## Crystals with the rock-salt structure: lattice parameters a

The following table contains calculated lattice parameters a for 11 crystals with the rock-salt structure. The calculations used PBE as implemented in SIESTA. The mean atomic mass is determined by the formula and requires no calculation.

```
crystal  mean atomic mass (u)  a (Å)
AlCl                     31.2   6.26
SnSe                     98.8   6.16
LaS                      85.5   5.96
NiO                      37.3   4.08
InTe                    121.2   6.33
LaTe                    133.3   6.57
TlF                     111.7   5.66
GaAs                     72.3   5.47
ZrB                      51.0   4.91
PbTe                    167.4   6.61
MgO                      20.2   4.28
```

- The lattice parameter a is largest for PbTe, at 6.61 Å, and smallest for NiO, at 4.08 Å.
- Where the mean atomic mass is higher, the lattice parameter a is mostly larger too.
- TlF departs from this tendency: its mean atomic mass is higher than that of AlCl (111.7 u against 31.2 u), yet its lattice parameter a is smaller (5.66 Å against 6.26 Å).